# Table of minimum direct gaps for crystals that contain indium

The table lists the minimum direct gaps of 10 crystals that contain indium, as calculated with HSE06 in the unnamed plane-wave code. Before the present calculations, all structures had been relaxed using LDA. The mean atomic mass is not a result of the calculations but follows from the chemical formula.

| crystal | structure | minimum direct gap (eV) | mean atomic mass (u) |
|---|---|---|---|
| ScAlGaInO6 | R3 | 5.085 | 35 |
| Al2InBP4 | R3m | 1.053 | 38 |
| Sc3InN4 | Pm-3m | 1.753 | 38 |
| ScInO3 | R-3 | 5.334 | 42 |
| ScInCdO4 | R3m | 2.818 | 48 |
| In2S3 | R-3 | 1.835 | 65 |
| Ga2In3As2P3 | Imm2 | 1.401 | 73 |
| GaIn3SbP3 | R3m | 0.861 | 79 |
| In4SbP3 | P-43m | 0.778 | 84 |
| In4SbAs3 | P-43m | 0.401 | 101 |

Among the crystals listed, ScInO3 has the largest minimum direct gap, at 5.334 eV, and In4SbAs3 the smallest, at 0.401 eV. A higher mean atomic mass is in general accompanied by a smaller minimum direct gap. The tendency is not followed by In2S3 and Al2InBP4. Although the mean atomic mass of In2S3 is higher (65 u against 38 u), its minimum direct gap is larger than that of Al2InBP4 (1.835 eV against 1.053 eV). Crystals that contain oxygen, 3 in number, average 4.412 eV in minimum direct gap, while the remaining crystals average 1.155 eV.